We report the volume per atom and minimum direct gap of 10 crystals that contain zinc. All values were obtained from HSE06 calculations performed with the unnamed code.

```
crystal       structure  volume per atom (Å³)  minimum direct gap (eV)
ZnCu2SnSe3S          Cm                  22.6                      0.8
ZnGeO3             Pnma                   9.2                      4.0
ZnAl2Te4          P-42m                  30.8                      2.4
ZnS            wurtzite                  20.0                      3.3
ZnO2               Pa-3                   9.7                      4.6
HfZn2SnO6            R3                  11.5                      4.4
Li2ZnSiSe2S2         C2                  20.8                      3.5
ZnCuAgSiTe4         I-4                  28.5                      1.0
Mg2ZnSe2S        Cmc2_1                  24.0                      3.5
HfZn2SiO6            R3                  10.0                      5.4
```

With some exceptions, the crystals with a larger minimum direct gap show a smaller volume per atom. A counterexample is given by ZnAl2Te4 and ZnCu2SnSe3S. With a minimum direct gap of 2.4 eV, ZnAl2Te4 exceeds ZnCu2SnSe3S (0.8 eV) in this respect, but its volume per atom, 30.8 Å³, is larger than the 22.6 Å³ found for ZnCu2SnSe3S. A comparable exception arises for HfZn2SiO6 and ZnGeO3. The larger minimum direct gap belongs to HfZn2SiO6 (5.4 eV, compared with 4.0 eV for ZnGeO3), but the volume per atom of HfZn2SiO6, 10.0 Å³, is larger than that of ZnGeO3, 9.2 Å³. For the 4 entries that contain oxygen, the mean volume per atom amounts to 10.1 Å³, as against 24.4 Å³ for the rest. The volume per atom ranges from 9.2 Å³ for ZnGeO3 to 30.8 Å³ for ZnAl2Te4.